A table of surface energy and mean nearest-neighbour distance for films with (100) faces that contain molybdenum

For 8 films with (100) faces that contain molybdenum, the surface energy and mean nearest-neighbour distance were calculated with EAM. The calculations were done in LAMMPS 22 Jul 2025. The table shows the results.

```
crystal      crystal structure    film  surface energy (J/m²)  mean nearest-neighbour distance (Å)
WMo6(100)                 C2/m   9.0 Å                   2.51                                2.672
Ti2Mo3(100)               C2/m  12.7 Å                   1.69                                2.674
W3Mo2(100)                C2/m  13.0 Å                   3.01                                2.695
W2Mo3(100)                C2/m  12.8 Å                   2.54                                2.696
WMo3(100)                 C2/m  13.3 Å                   2.30                                2.712
TaWMo(100)                Fmm2   4.7 Å                   2.62                                2.722
W5Mo2(100)                Fmmm   7.9 Å                   2.84                                2.723
TaMo(100)                 Cmmm   9.7 Å                   2.49                                2.745
```

There is no obvious pattern linking the mean nearest-neighbour distance to the surface energy in these data. Among these crystals, the surface energy is highest for W3Mo2(100), with 3.01 J/m². It is lowest for Ti2Mo3(100), with 1.69 J/m². WMo6(100) and Ti2Mo3(100) have nearly the same mean nearest-neighbour distance, 2.672 Å and 2.674 Å. Their surface energy, however, is clearly different: 2.51 J/m² against 1.69 J/m².